Below are the elastic constant C12, minimum optical phonon frequency, longitudinal speed of sound and mean nearest-neighbour distance of 9 crystals of space group Pm-3m, all calculated with PBEsol in VASP.

| crystal | C12 (GPa) | min. optical phonon at Γ (cm⁻¹) | longitudinal speed of sound (km/s) | mean nearest-neighbour distance (Å) |
|---|---|---|---|---|
| GaCo3N | 146.4 | 139.08 | 6.70 | 2.0012 |
| Y3AlC | 35.3 | 101.33 | 6.17 | 2.6192 |
| Mg3GaC | 33.5 | 134.26 | 6.52 | 2.3677 |
| NbV3C4 | 129.8 | 215.35 | 9.76 | 2.1110 |
| Ca4Te3Se | 14.8 | 55.92 | 4.26 | 3.1030 |
| Ti3AlC | 70.6 | 226.39 | 8.49 | 2.2421 |
| MgNi3B | 77.2 | 82.23 | 6.12 | 2.0688 |
| Sr3PCl3 | 10.3 | 56.80 | 4.68 | 2.9793 |
| Sc3AlPb | 2.5 | 25.45 | 4.38 | 2.7379 |

In terms of elastic constant C12, the range runs from 2.5 GPa for Sc3AlPb up to 146.4 GPa for GaCo3N. On the whole, the mean nearest-neighbour distance falls as the elastic constant C12 rises in this table. Ca4Te3Se and Sc3AlPb go the other way. The elastic constant C12 is 14.8 GPa for Ca4Te3Se and 2.5 GPa for Sc3AlPb, so higher for Ca4Te3Se, but the mean nearest-neighbour distance of Ca4Te3Se is larger, 3.1030 Å against 2.7379 Å.